## Table of electron affinity, net spin moment per atom and ionisation energy for films with (110) faces

Calculated values of the electron affinity, net spin moment per atom and ionisation energy for 7 films with (110) faces are collected in the table. The calculations used r2SCAN in the unnamed plane-wave code.

| crystal | crystal structure | film | electron affinity (eV) | net moment per atom (μB) | ionisation energy (eV) |
|---|---|---|---|---|---|
| Mn2As2O7(110) | C2/m | 10.4 Å | 4.17 | 0.909 | 5.7 |
| TaCrO4(110) | I4_1md | 4.6 Å | 4.74 | 0.500 | 6.5 |
| NbVO4(110) | I4_1md | 4.7 Å | 4.77 | 0.333 | 5.6 |
| NiWO4(110) | P2/c | 10.6 Å | 6.17 | 0.333 | 7.8 |
| Cs2TlMoF6(110) | Fm-3m | 6.8 Å | 1.52 | 0.300 | 3.5 |
| Ba2FeBiO6(110) | Fm-3m | 5.8 Å | 4.28 | 0.300 | 5.5 |
| MgVO3(110) | Cmcm | 14.0 Å | 3.11 | 0.200 | 4.5 |

Mn2As2O7(110) has the largest net spin moment per atom in the table, 0.909 μB, and MgVO3(110) the smallest, 0.200 μB. A larger net spin moment per atom mostly goes with a higher ionisation energy in this table. The tendency does not hold for Mn2As2O7(110) and NiWO4(110): Mn2As2O7(110) has the larger net spin moment per atom, 0.909 μB against 0.333 μB, but a lower ionisation energy, 5.7 eV against 7.8 eV.